The following table holds calculated values. It gives the degree of spin polarisation near the Fermi level, maximum atomic spin moment and Fermi velocity for 9 crystals that contain molybdenum. The calculations used r2SCAN in VASP. The crystal structures had been relaxed beforehand with a different method, PBE.

| crystal | structure | degree of spin polarisation (%) | max. spin moment of an atom (μB) | mean Fermi velocity (×10⁵ m/s) |
|---|---|---|---|---|
| FeNi2Mo | P4/mmm | 13 | 3.013 | 4.0 |
| FeMo2 | Fmmm | 19 | 2.621 | 5.7 |
| CrMoC2 | R-3m | 24 | 2.326 | 3.9 |
| CoMo3 | P4/mmm | 18 | 1.797 | 4.6 |
| Zn2CoMo | P4/mmm | 14 | 1.762 | 5.2 |
| CoMo | R-3m | 6 | 1.655 | 5.0 |
| TiCo2Mo | Heusler | 52 | 1.650 | 3.4 |
| NiMoSi | half-Heusler | 37 | 1.421 | 1.8 |
| CoMoSi | half-Heusler | 87 | 0.505 | 1.9 |

As a rule, a higher Fermi velocity goes with a lower degree of spin polarisation near the Fermi level in this table. Compare FeMo2 with FeNi2Mo. The Fermi velocity is higher for FeMo2 (5.7 ×10⁵ m/s against 4.0 ×10⁵ m/s). The degree of spin polarisation near the Fermi level is higher for FeMo2 (19 % against 13 %). This runs against the tendency. No crystal in the table has a Fermi velocity above that of FeMo2, which is 5.7 ×10⁵ m/s. None has a Fermi velocity below that of NiMoSi, which is 1.8 ×10⁵ m/s.